The table below lists the Poisson's ratio, Debye temperature and mean nearest-neighbour distance of 14 crystals of space group Fmm2, all calculated with MACE-MPA-0 in MACE 0.3.16.

```
crystal     Poisson's ratio  elastic Debye temperature (K)  mean nearest-neighbour distance (Å)
Ta2V2C3N              0.340                          488.5                                2.162
BaCuGe3               0.314                          229.9                                2.737
CoNi3B2               0.314                          579.5                                2.122
Nb4C3N                0.377                          497.1                                2.260
Nb2WMo2               0.358                          362.8                                2.740
TaNbV2Ni12            0.320                          439.1                                2.496
Fe3NiB2               0.260                          651.5                                2.146
LuVIn                 0.303                          210.8                                2.945
Ta3Si4Ge2             0.232                          442.4                                2.704
Mo3Si4Ge2             0.202                          641.3                                2.604
TaNb7C8               0.384                          470.5                                2.277
MnFePt                0.264                          330.0                                2.637
SrCuGe3               0.350                          211.5                                2.668
Fe3Ni4Ir2             0.305                          406.9                                2.536
```

The Poisson's ratio ranges from 0.202 for Mo3Si4Ge2 up to 0.384 for TaNb7C8. In this table, the Poisson's ratio and the mean nearest-neighbour distance show no clear relation to each other.